## Results for crystals of space group P-4m2 that contain oxygen: band gaps

Below are the band gaps of 12 crystals of space group P-4m2 that contain oxygen. They were calculated with FLEUR MaX-R8.1, using PBE. The crystal structures had been relaxed with PBEsol before these calculations. Unlike the other columns, the mean atomic mass was obtained from the formula alone. PBE usually underestimates band gaps compared with measured ones.

```
crystal,mean atomic mass (u),band gap (eV)
ZnCdO2,52,0.000
HfV3O8,38,0.000
HfNbO4,56,0.000
MgSnO2,44,0.000
MgHgO2,64,0.000
MgCdO2,42,1.092
Gd2O3,72,1.329
LaNbO4,49,1.406
MgZnO2,30,2.002
NbInO4,45,2.050
LaTaO4,64,2.059
Hf3SnO8,65,2.688
```

No clear relation between band gap and mean atomic mass was seen in this table. For MgZnO2 2.002 eV, MgCdO2 1.092 eV, MgHgO2 0.000 eV, in which one element moved down its group, the band gap went down at every step.